Here the calculated mean nearest-neighbour distance and density are shown for 12 crystals of space group Cmc2_1. The values come from PET-OMat-S calculations carried out in UPET. The mean atomic mass in the table is not a result of the calculations. It follows directly from the chemical formula.

```
crystal   mean nearest-neighbour distance (Å)  mean atomic mass (u)  density (g/cm³)
Na2FeO3                                 1.970                    25            2.818
Na2GeO3                                 1.948                    28            3.197
Ca3Mn2O7                                2.022                    29            4.078
Cs2Se3                                  2.888                   101            4.079
Si2Ge3Sn                                2.463                    65            4.489
BaMg2Sb2                                3.006                    86            4.520
MgCd2Se3                                2.629                    81            4.659
Ag2SiTe3                                2.620                   104            5.542
ScIn2N3                                 2.135                    53            5.620
TaGaO4                                  1.904                    52            6.715
MoAsP                                   2.376                    67            7.029
WP2                                     2.285                    82            9.134
```

At 3.006 Å, the mean nearest-neighbour distance of BaMg2Sb2 is the largest in this set, while TaGaO4 has the smallest mean nearest-neighbour distance, 1.904 Å. As a general tendency, the mean atomic mass and the mean nearest-neighbour distance rise together: crystals whose mean atomic mass is higher usually have a larger mean nearest-neighbour distance. BaMg2Sb2 and Ag2SiTe3 are one counterexample. The mean atomic mass of Ag2SiTe3 (104 u) is higher than that of BaMg2Sb2 (86 u), but the mean nearest-neighbour distance of Ag2SiTe3 (2.620 Å) is smaller than that of BaMg2Sb2 (3.006 Å).